Crystals of space group Pm-3m that contain carbon, calculated lattice parameter a, Poisson's ratio, bulk modulus and elastic constant C44

Logged here are 7 crystals of space group Pm-3m that contain carbon with their lattice parameter a, Poisson's ratio, bulk modulus and elastic constant C44, computed at the PBEsol level using Quantum ESPRESSO 7.5.

```
crystal   a (Å)  Poisson's ratio  bulk modulus (GPa)  C44 (GPa)
Hf3TaC4  4.5600            0.202                 280        191
Ti3TaC4  4.3360            0.213                 290        189
Sc3TlC   4.4985            0.174                 106         84
HfTa3C4  4.4760            0.208                 324        193
Zr3TaC4  4.6048            0.207                 263        174
La3AlC   5.1350            0.256                  60         34
Ti3CdC   4.1903            0.220                 159         95
```

By and large, the elastic constant C44 rises with the bulk modulus. Crystals whose bulk modulus is higher tend to have an elastic constant C44 that is higher. It does not hold for Ti3TaC4 against Hf3TaC4: bulk modulus 290 GPa against 280 GPa, but elastic constant C44 189 GPa against 191 GPa, so the elastic constant C44 of Ti3TaC4 is lower.